Surface energy, ionisation energy and mean nearest-neighbour distance for a set of films with (001) faces

Using CP2K at the PBE+D3(BJ) level, we obtained the surface energy, ionisation energy and mean nearest-neighbour distance of 7 films with (001) faces, as listed below.

```
crystal      crystal structure    film  surface energy (J/m²)  ionisation energy (eV)  mean nearest-neighbour distance (Å)
AlInO3(001)               C2/m  11.7 Å                   1.68                    6.55                               1.8423
GeSnO4(001)            P-42_1m  12.2 Å                   2.41                    6.00                               1.9571
TeO2(001)             P4_32_12   7.4 Å                   0.49                    6.37                               1.9639
SrCuO2(001)               Cmcm   7.8 Å                   1.04                    3.94                               2.0440
MgO(001)             rock salt   8.5 Å                   1.43                    5.23                               2.1246
CsGaS2(001)               C2/c   8.3 Å                   0.51                    5.25                               2.5542
SrS(001)             rock salt  14.9 Å                   0.59                    4.54                               2.9889
```

With few exceptions, the ionisation energy is lower where the mean nearest-neighbour distance is larger. For CsGaS2(001) and SrCuO2(001), the trend does not hold: the mean nearest-neighbour distance is 2.5542 Å for CsGaS2(001) and 2.0440 Å for SrCuO2(001), whereas the ionisation energy is 5.25 eV and 3.94 eV, respectively, so the ionisation energy of CsGaS2(001) is higher. AlInO3(001) shows the highest ionisation energy in the set, 6.55 eV, and SrCuO2(001) the lowest, 3.94 eV.